Using Quantum ESPRESSO at the LDA level, the work function and mean nearest-neighbour distance were obtained for 6 films with (001) faces. They are listed below.

| crystal | crystal structure | film | work function (eV) | mean nearest-neighbour distance (Å) |
|---|---|---|---|---|
| Ti4Si3C(001) | – | 10 Å, C at the surface | 3.44 | 2.2907 |
| Hf3Nb2C5(001) | – | 12 Å, Nb at the surface | 4.01 | 2.1621 |
| MnGe(001) | P2_13 | 9.2 Å | 4.54 | 2.3649 |
| PdAs2(001) | C2/c | 8.0 Å | 4.95 | 2.4294 |
| ReWMo(001) | – | 13 Å, Mo at the surface | 5.00 | 2.6339 |
| FeB(001) | Pnma | 7.9 Å | 5.14 | 1.8893 |

FeB(001) has the largest work function in the table (5.14 eV) and Ti4Si3C(001) the smallest (3.44 eV). No clear link between the mean nearest-neighbour distance and the work function can be seen here.